# Table of minimum optical phonon frequency and Drude plasma energy for crystals of space group P4/mmm

We calculated the minimum optical phonon frequency and Drude plasma energy of 11 crystals of space group P4/mmm with r2SCAN, using VASP. The results are listed below.

| crystal | min. optical phonon at Γ (cm⁻¹) | Drude plasma energy (eV) |
|---|---|---|
| RhIr | 167.9 | 9.9 |
| TiNbRu2 | 142.7 | 4.7 |
| TiAl | 280.8 | 5.0 |
| In2Co | 80.0 | 5.2 |
| TiAl3 | 121.4 | 5.3 |
| In2Rh | 83.8 | 6.1 |
| TaNbC2 | 178.0 | 7.9 |
| La2CuAu | 60.4 | 5.1 |
| TaAl | 225.5 | 5.5 |
| IrRu | 151.0 | 10.0 |
| AgPd2Sn | 68.6 | 6.6 |

The Drude plasma energy ranges from 4.7 eV for TiNbRu2 to 10.0 eV for IrRu. Sorting the rows by minimum optical phonon frequency leaves the Drude plasma energy without any recognisable pattern. The 3 crystals that contain titanium have a mean Drude plasma energy of 5.0 eV, the others a mean of 7.0 eV.